## Entropy at 298 K, heat capacity at 300 K and density of crystals of space group P-4m2

The table lists the entropy at 298 K, heat capacity at 300 K and density of 10 crystals of space group P-4m2. All values were calculated with PBEsol in VASP.

```
crystal     entropy at 298 K (J/(K·mol of atoms))  isobaric heat capacity at 300 K (J/(K·mol of atoms))  density (g/cm³)
GaIn3P4                                      30.9                                                    23              4.7
TaSiC2                                       17.0                                                    17              7.9
Al3GaSb4                                     34.6                                                    23              4.5
Cu2IBr                                       44.3                                                    25              5.8
Li2Al2SiGe                                   22.4                                                    22              2.7
InBN2                                        13.8                                                    16              6.4
Cd4Se3S                                      41.4                                                    24              5.5
In2PN                                        28.6                                                    22              5.7
SiGe2Sn                                      32.1                                                    23              4.9
TiAlN2                                       15.6                                                    18              3.8
```

The highest density belongs to TaSiC2 (7.9 g/cm³). The lowest density belongs to Li2Al2SiGe (2.7 g/cm³). In this table, the heat capacity at 300 K says little about the density. Mean density: 3.7 g/cm³ for the 3 crystals that contain aluminium, 5.8 g/cm³ for the others.